For each of 13 point defects in crystals that contain scandium, the table gives the defect formation energy, maximum shift of a host atom and outward shift of the neighbours as calculated with r2SCAN in VASP 6.6.1.

\begin{tabular}{lrrrrr}
\hline
crystal & crystal structure & defect & defect formation energy (eV) & max. shift of a host atom (Å) & mean outward shift of neighbours (Å) \\
\hline
ScAl3 & Cu3Au type & Sc-on-Al antisite, cell of 32 atoms & 0.119 & 0.08 & 0.037 \\
LaScAl2O6 & Imm2 & Sc-on-La antisite, cell of 40 atoms & 0.862 & 0.35 & -0.207 \\
Sc5Si3 & P6\_3/mcm & Sc vacancy (8-fold site), cell of 31 atoms & 1.349 & 0.16 & 0.000 \\
ScZn & CsCl type & Zn-on-Sc antisite, cell of 32 atoms & 1.735 & 0.07 & -0.058 \\
ScAuGe & P6\_3mc & Sc-on-Ge antisite, cell of 36 atoms & 1.842 & 0.16 & 0.028 \\
ScNi2 & cubic Laves & Ni vacancy, cell of 23 atoms & 2.255 & 0.02 & -0.020 \\
Sc3InN4 & Pmmm & N vacancy (site 3 of 3), cell of 31 atoms & 2.966 & 0.13 & 0.032 \\
ScGaN2 & R-3m & Ga vacancy, cell of 27 atoms & 6.022 & 0.15 & 0.142 \\
ScAl2N3 & Immm & Al vacancy, cell of 29 atoms & 7.937 & 0.20 & 0.146 \\
YScAl2N4 & P2/m & Y vacancy, cell of 31 atoms & 8.190 & 0.15 & 0.035 \\
Sc5GaN6 & C2/m & Sc vacancy (site 1 of 3), cell of 35 atoms & 9.989 & 0.14 & 0.114 \\
Sc3AlN4 & R-3m & Sc vacancy (site 1 of 2), cell of 31 atoms & 10.243 & 0.11 & 0.111 \\
Sc2GaInO6 & R3 & Sc vacancy (site 2 of 2), cell of 39 atoms & 14.118 & 0.26 & 0.180 \\
\hline
\end{tabular}

A larger outward shift of the neighbours mostly goes with a higher defect formation energy in these crystals. A deviation: the Sc-on-Al antisite in ScAl3 has outward shift of the neighbours 0.037 Å and defect formation energy 0.119 eV, while the Ni vacancy in ScNi2 has outward shift of the neighbours -0.020 Å and defect formation energy 2.255 eV. Although the outward shift of the neighbours of the Sc-on-Al antisite in ScAl3 is larger, its defect formation energy is lower. All defects are taken as neutral, and their energies are for atoms exchanged with the pure elements.